**Crystals of space group Pmm2: shear modulus, lattice parameter a and bulk modulus**

Using PET-OMAD-S+D3(BJ) in UPET 0.3.1, the shear modulus, lattice parameter a and bulk modulus were calculated for 6 crystals of space group Pmm2, and these values make up the table below.

| crystal | shear modulus (GPa) | a (Å) | bulk modulus (GPa) |
|---|---|---|---|
| Cd3TeSeS | 14.0 | 4.288 | 54.4 |
| AlIn3N4 | 60.5 | 3.377 | 152.8 |
| Zn4Te3Se | 24.3 | 4.169 | 57.3 |
| AlIn3P4 | 32.2 | 4.041 | 74.2 |
| AlIn3Sb4 | 21.6 | 4.486 | 49.2 |
| AlIn3As4 | 26.6 | 4.186 | 61.8 |

Of all the crystals in the table, AlIn3N4 has the highest shear modulus at 60.5 GPa, while Cd3TeSeS has the lowest shear modulus at 14.0 GPa. In most cases, the crystals with a higher shear modulus are also the ones whose bulk modulus is higher, so the two properties tend to rise together. When AlIn3Sb4 and Cd3TeSeS are compared, the tendency is reversed: AlIn3Sb4 has the higher shear modulus, 21.6 GPa against 14.0 GPa, yet its bulk modulus is lower, 49.2 GPa against 54.4 GPa.